Effective electron mass and band gap of crystals that contain germanium

Each of the 7 crystals that contain germanium in the table was calculated with LAK in VASP, and the columns give the effective electron mass and band gap that came out. The crystal structures were relaxed beforehand with r2SCAN, a different method from the one used for these values.

| crystal | electron mass (mₑ) | band gap (eV) |
|---|---|---|
| HfGeO4 (P312) | 0.63 | 4.759 |
| HfSi2GeO8 (P2) | 0.52 | 4.710 |
| TiGeO4 (P312) | 2.11 | 4.644 |
| Si2GeSnO8 (P1) | 0.60 | 4.019 |
| GeSnO4 (P-6m2) | 0.36 | 3.093 |
| MgZnGeO4 (Cm) | 0.32 | 2.266 |
| GeSnTeSe (R3m) | 0.22 | 0.626 |

Among these crystals, GeSnTeSe has the smallest band gap, 0.626 eV, while HfGeO4 has the largest band gap, 4.759 eV. There is a tendency in the table: a larger effective electron mass mostly comes with a larger band gap.

The tendency does not hold for TiGeO4 and HfGeO4. The effective electron mass of TiGeO4 is larger, 2.11 mₑ compared with 0.63 mₑ, but its band gap, 4.644 eV, is smaller than that of HfGeO4, 4.759 eV. The mean band gap is 2.579 eV among the 3 crystals that contain tin and 4.095 eV among the rest.